For 11 crystals that contain oxygen, the net spin moments per atom given below were calculated at the RPBE level using GPAW. The structures used here are those obtained from an earlier relaxation with PBE. The values of mean atomic mass derive from the composition, not from the calculations.

| crystal | net moment per atom (μB) | mean atomic mass (u) |
|---|---|---|
| TaOsSb2O8 (I-4) | 0.06 | 62 |
| MgCo2O3 (P3m1) | 0.98 | 32 |
| Fe3O4 (Fd-3m) | 0.57 | 33 |
| TiV2WO8 (Pm) | 0.28 | 38 |
| Mn4HgO8 (C2/m) | 0.00 | 42 |
| BiFeO3 (R3c) | 0.79 | 63 |
| CoPbSO (Cmcm) | 0.75 | 79 |
| BaCoSO (Cmcm) | 0.75 | 61 |
| Ba4Nb2AlFeO12 (Amm2) | 0.25 | 50 |
| LaFe2BiO6 (R3) | 0.00 | 56 |
| VO (I4/mmm) | 0.00 | 33 |

No clear relation between net spin moment per atom and mean atomic mass is evident in this table. The calculations say nothing about whether each of these crystals can be produced. A number of them exist on paper only.